Calculated values (r2SCAN, VASP 6.6.1) of the lattice parameter a, density and minimum direct gap are tabulated for 12 crystals with the fluorite structure. Values of mean atomic mass follow directly from the chemical formula.

| crystal | mean atomic mass (u) | a (Å) | density (g/cm³) | minimum direct gap (eV) |
|---|---|---|---|---|
| SrH2 | 30 | 5.860 | 2.96 | 3.29 |
| BaCl2 | 69 | 7.373 | 3.45 | 6.03 |
| MgF2 | 21 | 4.904 | 3.51 | 8.07 |
| BaH2 | 46 | 6.327 | 3.65 | 2.37 |
| CaBr2 | 67 | 7.135 | 3.65 | 4.36 |
| SrF2 | 42 | 5.797 | 4.28 | 7.67 |
| SiO2 | 20 | 4.531 | 4.29 | 2.68 |
| SrI2 | 114 | 8.044 | 4.36 | 3.59 |
| BaF2 | 58 | 6.225 | 4.83 | 7.36 |
| PbCl2 | 93 | 7.001 | 5.38 | 4.45 |
| CdBr2 | 91 | 6.947 | 5.39 | 1.82 |
| HfO2 | 70 | 5.032 | 10.97 | 4.36 |

The density does not follow the minimum direct gap in any clear way here. Averaged over the 3 crystals that contain fluorine, the minimum direct gap is 7.70 eV. Over the remaining crystals it is 3.66 eV.